**Calculated Fermi velocity and density of states near the Fermi level for elemental crystals**

Here we have 10 elemental crystals, and for each of them the Fermi velocity and density of states near the Fermi level as calculated with r2SCAN+D3(BJ). The calculations were run in GPAW.

| crystal | structure | mean Fermi velocity (×10⁵ m/s) | DOS within 0.2 eV of the Fermi level (states/eV per atom) |
|---|---|---|---|
| Br | Immm | 8.4 | 0.55 |
| In | I4/mmm | 16.4 | 0.40 |
| Na | hcp | 11.0 | 0.45 |
| I | I4/mmm | 12.8 | 0.48 |
| Lu | hcp | 3.1 | 1.63 |
| Au | fcc | 14.3 | 0.27 |
| Se | Pmma | 10.6 | 0.43 |
| In | fcc | 15.8 | 0.41 |
| Al | fcc | 15.5 | 0.34 |
| Li | fcc | 8.8 | 0.45 |

No crystal in the table exceeds In (I4/mmm) in Fermi velocity, which reaches 16.4 ×10⁵ m/s there, and none falls below Lu, at 3.1 ×10⁵ m/s. If we compare the Fermi velocity with the density of states near the Fermi level, the one generally rises as the other falls, though not in every case. One exception is In (I4/mmm) compared with Au. Although the Fermi velocity of In (I4/mmm) is higher, at 16.4 ×10⁵ m/s against 14.3 ×10⁵ m/s, its density of states near the Fermi level of 0.40 states/eV per atom is higher than the 0.27 states/eV per atom of Au.